The table holds the maximum shift of a host atom, outward shift of the neighbours, defect formation energy and maximum gap near the Fermi level of 7 point defects in crystals that contain rubidium. All values are my own calculations with PBE, run in VASP.

| crystal | crystal structure | defect | max. shift of a host atom (Å) | mean outward shift of neighbours (Å) | defect formation energy (eV) | max. gap near the Fermi level (eV) |
|---|---|---|---|---|---|---|
| Rb3AuO2 | R-3c | Rb-on-Au antisite, cell of 24 atoms | 0.676 | 0.178 | 1.37 | 1.546 |
| RbNiCl3 | P6_3/mmc | Cl vacancy, cell of 29 atoms | 0.145 | 0.114 | 1.75 | 0.534 |
| RbNbO3 | P4mm | Rb vacancy, cell of 29 atoms | 0.159 | 0.078 | 3.61 | 1.803 |
| RbFeTe2 | C2/c | Rb vacancy, cell of 31 atoms | 0.226 | 0.048 | 2.25 | 0.234 |
| RbMgF3 | cubic perovskite | Rb vacancy, cell of 34 atoms | 0.050 | 0.041 | 6.27 | 6.960 |
| RbHf2AlS5O | Amm2 | S vacancy (next to 1 Al), cell of 29 atoms | 0.269 | −0.268 | 3.07 | 1.022 |
| RbLaS2 | R-3m | La-on-Rb antisite, −2% biaxial strain in the (0001) plane, cell of 28 atoms | 0.289 | −0.280 | 0.48 | 2.212 |

- Of all entries, the Rb-on-Au antisite in Rb3AuO2 comes out with the largest maximum shift of a host atom (0.676 Å), while the Rb vacancy in RbMgF3 has the smallest (0.050 Å).
- I see the maximum shift of a host atom and the defect formation energy moving in opposite directions in most cases: a crystal with a larger maximum shift of a host atom usually has a lower defect formation energy.
- An exception I find is the S vacancy in RbHf2AlS5O, whose maximum shift of a host atom (0.269 Å) is larger than that of the Cl vacancy in RbNiCl3 (0.145 Å) while its defect formation energy (3.07 eV) is higher than that of the Cl vacancy in RbNiCl3 (1.75 eV).
- The 3 crystals that contain oxygen have a mean maximum shift of a host atom of 0.368 Å, the others one of 0.177 Å.

These are neutral defects. Any atoms added or removed are exchanged with the pure elements.